**Films with (010) faces: work function and surface energy**

Listed here are 6 films with (010) faces together with their work function and surface energy. The values were computed with PBE in VASP 6.6.1.

| crystal | crystal structure | film | work function (eV) | surface energy (J/m²) |
|---|---|---|---|---|
| Zr2CN(010) | C2/m | 6.6 Å | 3.17 | 2.916 |
| TiMo(010) | Cmmm | 14.0 Å | 4.59 | 2.157 |
| WP2(010) | Cmc2_1 | 5.6 Å | 5.01 | 1.344 |
| Al5In(010) | C2/m | 9.1 Å | 3.97 | 0.910 |
| MnCuAs(010) | Pnma | 3.7 Å | 4.12 | 0.816 |
| NiPdTe4(010) | C2/m | 4.0 Å | 4.27 | 0.384 |

Of all entries, Zr2CN(010) has the highest surface energy (2.916 J/m²) and NiPdTe4(010) the lowest (0.384 J/m²). In this table the surface energy and the work function show no clear relation.